The table below lists the distance to the site's neighbours and change in volume per atom of 8 point defects in crystals that contain zinc, all calculated with PBEsol in the unnamed code.

| crystal | crystal structure | defect | mean distance to neighbours (Å) | change in volume (%) |
|---|---|---|---|---|
| Cu2ZnSnS4 | I-4 | B-doped, cell of 32 atoms | 1.9774 | -5.02 |
| ZnAg2O4 | I4_1/amd | B-doped, cell of 28 atoms | 1.5076 | -3.22 |
| ZnCdHg4Se6 | Cm | 4.17% P | 2.4166 | -0.69 |
| Zn3TeO6 | R3 | 8.33% Fe | 2.0639 | 0.68 |
| ZnSnAs2 | I-42d | Se-doped, cell of 32 atoms | 2.6305 | 1.01 |
| ZnGeSb2 | I-42d | Cd-doped, cell of 32 atoms | 2.7435 | 1.30 |
| MgZnCd2S4 | Pm | 25% Cl | 2.6679 | 2.00 |
| ZnS | P6_3mc | Zr-doped, cell of 32 atoms | 2.4792 | 2.23 |

The largest distance to the site's neighbours in the table belongs to Cd-doped ZnGeSb2, at 2.7435 Å, and the smallest to B-doped ZnAg2O4, at 1.5076 Å. The change in volume per atom and the distance to the site's neighbours broadly rise together: the crystals with a larger change in volume per atom are, for the most part, those with a larger distance to the site's neighbours. Compare Zr-doped ZnS with Cd-doped ZnGeSb2. The change in volume per atom of Zr-doped ZnS is larger (2.23 % against 1.30 %), while its distance to the site's neighbours is smaller (2.4792 Å against 2.7435 Å).